**Distance to the site's neighbours and change in volume per atom across point defects in crystals that contain copper**

For 10 point defects in crystals that contain copper, the distance to the site's neighbours and change in volume per atom were calculated with PET-OMat-S, using UPET 0.3.1. The results are collected in the table that follows.

| crystal | crystal structure | defect | mean distance to neighbours (Å) | change in volume (%) |
|---|---|---|---|---|
| Cu | fcc | Li-doped, cell of 27 atoms | 2.5554 | 0.1 |
| Cu5Ag3O4 | Pm | 25% N | 1.7950 | −1.9 |
| Cu3Se2 | P-42_1m | 12.5% P | 2.3338 | −1.6 |
| Nb2Al3Cu | P6_3/mmc | 25% Pd | 2.5245 | 0.9 |
| Ni2Cu3 | R-3m | 12.5% Pt | 2.5624 | 2.7 |
| Co3Cu | P-6m2 | 16.7% Ni | 2.4811 | 0.0 |
| Cu2ZnSnSe4 | I-4 | Ni-doped, cell of 32 atoms | 2.3554 | −0.4 |
| Cu2ZnSnS4 | I-4 | Ru-doped, cell of 40 atoms | 2.2626 | 0.0 |
| SrMgCuSb2 | P3m1 | Te-doped, cell of 30 atoms | 2.9802 | 0.6 |
| CuPd2Sn | P4/mmm | 12.5% Pb | 2.8630 | 0.8 |

A larger distance to the site's neighbours usually goes along with a larger change in volume per atom, although the pattern is not strict. The tendency does not hold everywhere. For Te-doped SrMgCuSb2, the distance to the site's neighbours is 2.9802 Å, above the 2.5245 Å of Nb2Al3Cu with 25% Pd, but the change in volume per atom of Te-doped SrMgCuSb2, 0.6 %, is smaller than that of Nb2Al3Cu with 25% Pd, 0.9 %. Although their distances to the site's neighbours are almost equal (2.5554 Å for Li-doped Cu, 2.5624 Å for Ni2Cu3 with 12.5% Pt), the two differ markedly in change in volume per atom, at 0.1 % and 2.7 %.